## Survey of shear modulus, formation energy, bulk modulus and Poisson's ratio in crystals of four elements

Each row gives the calculated shear modulus, formation energy, bulk modulus and Poisson's ratio for one of 8 crystals of four elements. The calculations used r2SCAN, run in VASP.

```
crystal,structure,shear modulus (GPa),formation energy (eV/atom),bulk modulus (GPa),Poisson's ratio
Ba2HfTiO6,Fm-3m,112,-3.60,177.8,0.24
BaCaSn2O6,Fm-3m,100,-2.42,165.1,0.25
Ba2TiPbO6,Fm-3m,89,-2.70,149.6,0.25
AlGa2Ag3S6,P31m,26,-0.61,79.9,0.35
Mg2AlCuS4,I-42m,27,-1.31,71.4,0.33
AlCdAsSe,R3m,28,-0.68,63.3,0.30
Cd2SnPbP4,I-4,29,-0.08,60.5,0.29
InAgTeSe,I2_12_12_1,14,-0.44,45.2,0.36
```

No crystal in the table exceeds the Poisson's ratio of InAgTeSe, which is 0.36. None falls below that of Ba2HfTiO6, which is 0.24. Where the shear modulus is higher, the Poisson's ratio is mostly lower. The 3 crystals that contain barium have a mean Poisson's ratio of 0.25, against 0.33 for the others.